# Calculated mean nearest-neighbour distance and phonon-limited resistivity at 300 K across crystals of space group Fm-3m

The table lists the mean nearest-neighbour distance and phonon-limited resistivity at 300 K of 7 crystals of space group Fm-3m, which we calculate with PBEsol in ABINIT 10.8.3.

```
crystal  mean nearest-neighbour distance (Å)  resistivity from phonons at 300 K (μΩ cm)
LaMg3                                   3.22                                       20.6
Ta3Nb                                   2.84                                       14.1
TaNb3                                   2.84                                       15.9
YMg3                                    3.14                                       15.0
Ta3Ru                                   2.77                                        8.7
NbMo3                                   2.74                                        5.5
W3Mo                                    2.73                                        5.7
```

Crystals with a higher phonon-limited resistivity at 300 K mostly have a larger mean nearest-neighbour distance as well. An exception is TaNb3, whose phonon-limited resistivity at 300 K of 15.9 μΩ cm is higher than that of YMg3 (15.0 μΩ cm), while its mean nearest-neighbour distance, 2.84 Å, is smaller than that of YMg3, 3.14 Å. The table places LaMg3 at the top in phonon-limited resistivity at 300 K, with 20.6 μΩ cm, and NbMo3 at the bottom, with 5.5 μΩ cm.